### Crystals of three elements and their net spin moments per atom outside the frozen 4f shells

We calculated net spin moments per atom outside the frozen 4f shells for 8 crystals of three elements with PBE, using VASP, and put the results in the table below. The mean atomic mass is fixed by the formula alone and isn't an output of the calculations.

```
crystal    structure  net moment per atom, without frozen 4f (μB)  mean atomic mass (u)
Tb8MnTl3      P6_3mc                                          0.1                   162
Dy6InCo2        Immm                                          0.0                   134
DyGaNi          Pnma                                          0.0                    97
ErFe4Ge2        Pnnm                                          1.2                    77
PrFe5Ge     P6_3/mmc                                          1.4                    70
ErCrFe11        Imm2                                          1.5                    64
HoNiSi4       I4/mcm                                          0.0                    56
Tm2Al9Ni3       Cmcm                                          0.0                    54
```

As far as this table goes, mean atomic mass and net spin moment per atom outside the frozen 4f shells look unrelated.